For 8 crystals of space group P1, the Poisson's ratio, shear modulus and mean nearest-neighbour distance listed in the table are results of calculations carried out with SevenNet 0.13.0 at the SevenNet-0 level.

| crystal | Poisson's ratio | shear modulus (GPa) | mean nearest-neighbour distance (Å) |
|---|---|---|---|
| Cs4GaB3Se12 | 0.342 | 3.37 | 2.454 |
| Ga2CuAgTe3Se | 0.366 | 12.96 | 2.552 |
| Li4Mg2Sn2SeS7 | 0.307 | 14.31 | 2.444 |
| SrCa3In2Pd4 | 0.377 | 14.49 | 2.878 |
| ZnCd2HgS4 | 0.358 | 16.80 | 2.472 |
| Mg4SiGeSn2N8 | 0.284 | 69.33 | 1.923 |
| Mg4Si2GeSnN8 | 0.280 | 77.27 | 1.881 |
| Zr3HfO8 | 0.288 | 80.56 | 2.103 |

The largest mean nearest-neighbour distance in the set belongs to SrCa3In2Pd4 (2.878 Å), and the smallest to Mg4Si2GeSnN8 (1.881 Å). Sorted by Poisson's ratio, the crystals appear in precisely the sequence they take when sorted by mean nearest-neighbour distance.